Calculated volume per atom and net spin moment per atom are tabulated for 11 crystals of space group C2/m that contain oxygen. Calculations were done with PBEsol in SIESTA.

```
crystal	volume per atom (Å³)	net moment per atom (μB)
Li2CoNiO4	8.136	0.13
Na2CoSiO4	9.571	0.38
Cr2CuO3	9.970	0.17
V3WO8	10.183	0.39
ZrHf2VO8	10.281	0.08
TiNb2VO8	10.953	0.20
Na2CoSnO4	11.461	0.38
FeRuBi2O6	12.117	0.46
Na2CoPbO4	12.210	0.38
TaMnO4	12.597	0.67
TaFeO4	12.780	0.82
```

At 12.780 Å³, the volume per atom of TaFeO4 is the largest in the table. The smallest is that of Li2CoNiO4, at 8.136 Å³. Where the net spin moment per atom is larger, the volume per atom is usually larger as well. Compare Na2CoSiO4 (net spin moment per atom 0.38 μB, volume per atom 9.571 Å³) with ZrHf2VO8 (net spin moment per atom 0.08 μB, volume per atom 10.281 Å³). Na2CoSiO4 has the larger net spin moment per atom, yet the smaller volume per atom.